Formation energy and band gap of crystals that contain oxygen, calculated values

I calculated the formation energy and band gap of 11 crystals that contain oxygen with PBEsol in VASP. The results are in the table.

\begin{tabular}{lrrr}
\hline
crystal & structure & formation energy (eV/atom) & band gap (eV) \\
\hline
Si3CO8 & P3m1 & -2.28 & 5.085 \\
YTaO4 & I4\_1/amd & -3.22 & 4.364 \\
Sc2Al3In3O12 & R3 & -2.65 & 3.070 \\
LuScGa2O6 & P-3m1 & -2.85 & 2.710 \\
AlAgMo2O8 & P2/c & -2.02 & 1.589 \\
Li2TaVO6 & R-3 & -2.53 & 1.414 \\
Sr2MgPb2O7 & P-42\_1m & -1.83 & 1.328 \\
MgZnCd2S2O2 & Amm2 & -1.18 & 1.064 \\
Ba8Bi4H2O & I4/mmm & -1.13 & 0.447 \\
CaHfFe2O6 & R32 & -2.23 & 0.000 \\
Na2SnAsCO7 & P2\_1/m & -1.57 & 0.000 \\
\hline
\end{tabular}

Of the crystals in the table, Ba8Bi4H2O has the highest formation energy, −1.13 eV/atom, and YTaO4 the lowest formation energy, −3.22 eV/atom. In most cases, the crystal with the higher formation energy has the smaller band gap. Not every pair follows the tendency. Si3CO8 has a higher formation energy than LuScGa2O6 (−2.28 eV/atom against −2.85 eV/atom), yet its band gap of 5.085 eV is larger than the 2.710 eV of LuScGa2O6.